**Table of distance to the site's neighbours, density of states near the Fermi level and change in volume per atom for point defects in crystals that contain bismuth**

The distance to the site's neighbours, density of states near the Fermi level and change in volume per atom shown here for 6 point defects in crystals that contain bismuth come from PBEsol calculations run in SIESTA.

| crystal | crystal structure | defect | mean distance to neighbours (Å) | DOS within 0.4 eV of the Fermi level (states/eV per atom) | change in volume (%) |
|---|---|---|---|---|---|
| La2BiO2 | I4/mmm | 10% Lu | 2.191 | 0.169 | −2.0 |
| PtBiTe | P2_13 | 25% W | 2.518 | 0.644 | −1.9 |
| BaPd2BiSb | Pmm2 | 25% Au | 2.813 | 0.435 | 1.8 |
| PtBi2 | P31m | 5.56% Pb | 2.897 | 0.424 | −0.2 |
| Ga2InBi3 | P3m1 | 25% Sn | 2.958 | 0.228 | 5.0 |
| NaYBi | I4/mmm | 10% Mg | 3.267 | 0.544 | 0.1 |

NaYBi with 10% Mg comes out on top for distance to the site's neighbours with 3.267 Å, while La2BiO2 with 10% Lu sits at the bottom with 2.191 Å. Crystals with a larger distance to the site's neighbours tend to have a larger change in volume per atom as well. Not every pair fits. The distance to the site's neighbours of PtBi2 with 5.56% Pb is larger than that of BaPd2BiSb with 25% Au (2.897 Å against 2.813 Å), and still the change in volume per atom of PtBi2 with 5.56% Pb is smaller (−0.2 % against 1.8 %).